For 18 crystals that contain tellurium, density and volume per atom were computed using rev-vdW-DF2 in VASP 6.6.1, and the results are collected below. The mean atomic mass is not a calculated result. It follows directly from the formula.

| crystal | structure | mean atomic mass (u) | density (g/cm³) | volume per atom (Å³) |
|---|---|---|---|---|
| NbW3Te8 | P-6m2 | 138.77 | 8.9 | 25.757 |
| W3MoTe4Se4 | P3m1 | 122.81 | 8.9 | 22.914 |
| TaBiTe4 | P-6m2 | 150.05 | 8.3 | 29.997 |
| V2WMoTe8 | Pmm2 | 116.87 | 7.8 | 24.888 |
| PbBi2Te2S2 | R3m | 134.93 | 7.6 | 29.543 |
| V3WTe7Se | Pm | 109.07 | 7.6 | 23.882 |
| Mo4Te5Se3 | Cm | 104.89 | 7.4 | 23.539 |
| ReSnTe2S2 | P-6m2 | 104.04 | 7.3 | 23.703 |
| FeTe | Cmme | 91.72 | 7.0 | 21.826 |
| SbTe2 | CdI2 type | 125.65 | 6.6 | 31.593 |
| TiTe2 | CdI2 type | 101.02 | 6.3 | 26.486 |
| Ge3PbTe3S | Pm | 104.99 | 6.3 | 27.712 |
| GeSnTe2 | P4mm | 111.63 | 6.2 | 29.842 |
| Sn4Sb3AsTe8S2 | Cm | 111.11 | 6.1 | 30.130 |
| GeTe | NiAs type | 100.11 | 6.1 | 27.469 |
| ZrTeSe | R3m | 99.27 | 5.9 | 28.163 |
| Ge4TeSe2S | Pm | 76.02 | 5.2 | 24.130 |
| Sc2TeSe | P3m1 | 74.12 | 5.0 | 24.608 |

Averaged over the 4 crystals that contain tungsten, the density is 8.3 g/cm³, against 6.5 g/cm³ for the rest. A higher density tends to come with a higher mean atomic mass in this set. Compare FeTe with Sn4Sb3AsTe8S2. The density of FeTe is 7.0 g/cm³, that of Sn4Sb3AsTe8S2 6.1 g/cm³, and yet the mean atomic mass of FeTe (91.72 u) is lower than that of Sn4Sb3AsTe8S2 (111.11 u). More room per atom (30.130 Å³ against 21.826 Å³) makes Sn4Sb3AsTe8S2 less dense than FeTe, even though its atoms are heavier. That follows from density being mean atomic mass divided by volume per atom. A further exception: ReSnTe2S2 has the higher density (7.3 g/cm³ against 6.2 g/cm³ for GeSnTe2), but its mean atomic mass (104.04 u) is lower than the 111.63 u of GeSnTe2. GeSnTe2 is less dense than ReSnTe2S2 although its atoms are heavier. They take up more room: 29.842 Å³ per atom against 23.703 Å³. Since density is mean atomic mass over volume per atom, that accounts for it.

These calculations say nothing about whether every crystal here can be made. Several may exist only on paper.